Below are ionisation energy, band gap and electron affinity for 11 films with (100) faces. All numbers come from our own LDA calculations in SIESTA 5.4.2. We take structures that were relaxed beforehand with PBEsol, not with the method of these calculations.

| crystal | crystal structure | film | ionisation energy (eV) | band gap (eV) | electron affinity (eV) |
|---|---|---|---|---|---|
| YSc2InN4(100) | I-4m2 | 11.5 Å | 3.8 | 0.96 | 2.88 |
| YAgTe2(100) | P-42_1m | 10.4 Å | 5.3 | 0.50 | 4.76 |
| Ga2AsCl(100) | Pmn2_1 | 6.0 Å | 5.5 | 0.66 | 4.81 |
| AlGa4As3P2(100) | I-4m2 | 3.9 Å | 5.5 | 1.66 | 3.87 |
| LiMnPO4(100) | I-4 | 7.2 Å | 5.9 | 1.35 | 4.51 |
| Al2GaP3(100) | I-4m2 | 3.9 Å | 5.9 | 2.12 | 3.82 |
| Li3SbO4(100) | I4/mmm | 10.4 Å | 6.1 | 1.58 | 4.51 |
| Zr3Se2O4(100) | – | 8 Å, Se at the surface | 6.6 | 1.79 | 4.85 |
| GaInO3(100) | C2/m | 12.7 Å | 7.0 | 1.70 | 5.29 |
| NbGaO4(100) | C2/m | 6.0 Å | 7.8 | 3.55 | 4.28 |
| WO3(100) | P4/ncc | 5.3 Å | 8.5 | 2.60 | 5.86 |

We see a general tendency for a higher ionisation energy to go with a larger band gap. Compare LiMnPO4(100) with AlGa4As3P2(100): the ionisation energy of LiMnPO4(100) is higher (5.9 eV against 5.5 eV), and still its band gap is smaller, at 1.35 eV against 1.66 eV. NbGaO4(100) has the largest band gap in the table, at 3.55 eV, and YAgTe2(100) the smallest, at 0.50 eV. For the 6 entries that contain oxygen, the mean band gap comes to 2.10 eV. The other entries give 1.18 eV.